For 14 crystals of two elements, the maximum zone-centre phonon frequency without LO shift and band gap were computed with rVV10, using the unnamed plane-wave code. The results are given in the table.

| crystal | structure | max. phonon at Γ, no LO shift (cm⁻¹) | band gap (eV) |
|---|---|---|---|
| MgI2 | CdI2 type | 248 | 3.21 |
| SeC | P2_13 | 938 | 1.42 |
| GaN | P-6m2 | 694 | 1.03 |
| AsS2 | C2/m | 448 | 0.95 |
| MoSe2 | P-6m2 | 331 | 0.85 |
| MoTe2 | P6_3mc | 273 | 0.73 |
| BP | P6_3/mmc | 953 | 0.66 |
| HfS2 | Fd-3m | 324 | 0.62 |
| BAs | P6_3/mmc | 808 | 0.00 |
| ReTe2 | Pa-3 | 164 | 0.00 |
| TeC | P2_13 | 340 | 0.00 |
| PdS2 | Pbca | 437 | 0.00 |
| TiTe2 | R3m | 249 | 0.00 |
| VSe2 | P6_3/mmc | 319 | 0.00 |

We see no clear trend connecting the band gap to the maximum zone-centre phonon frequency without LO shift here. MgI2 and TiTe2 have nearly the same maximum zone-centre phonon frequency without LO shift (248 cm⁻¹ and 249 cm⁻¹) but clearly different band gaps: 3.21 eV and 0.00 eV.